For 13 crystals that contain calcium, the table gives the formation energy and bulk modulus as calculated with MACE-MPA-0 in MACE.

```
crystal     structure  formation energy (eV/atom)  bulk modulus (GPa)
BaCaTi2O6        Cmcm                      -3.216               172.2
SrCaZr2O6        Cmmm                      -3.355               148.5
CaMgGe4O10         P1                      -2.146               129.9
BaCaZr2O6        Pmm2                      -3.335               129.0
CaZn6O7          Imm2                      -1.747               114.7
Ca8ZnCdO10       R-3m                      -2.728               110.8
CaO         rock salt                      -3.096               106.6
Ca3ZnO4         P-6m2                      -2.594                84.6
Ca3GeSe4         Pmmm                      -1.560                50.3
CaCu2SnSe4      I-42m                      -0.646                46.7
CaMgSnPBr3       Pmmm                      -1.139                34.2
Ca4Mg7Zn         Amm2                      -0.129                31.2
Sr7Ca           Fm-3m                       0.009                13.4
```

In the table, BaCaTi2O6 has the highest bulk modulus, at 172.2 GPa, and Sr7Ca has the lowest bulk modulus, at 13.4 GPa. In most cases, a crystal whose bulk modulus is higher has a lower formation energy.

CaMgGe4O10 and CaO run against this tendency. CaMgGe4O10 has the higher bulk modulus, 129.9 GPa against 106.6 GPa, but its formation energy, -2.146 eV/atom, is higher than the -3.096 eV/atom of CaO. CaZn6O7 and Ca3ZnO4 deviate too: the higher bulk modulus belongs to CaZn6O7 (114.7 GPa, against 84.6 GPa for Ca3ZnO4), but so does the higher formation energy (-1.747 eV/atom, against -2.594 eV/atom). For the 8 crystals that contain oxygen, the bulk modulus averages 124.5 GPa, compared with 35.2 GPa for all others.

These results do not establish that each crystal can be made. Some of the structures exist only on paper.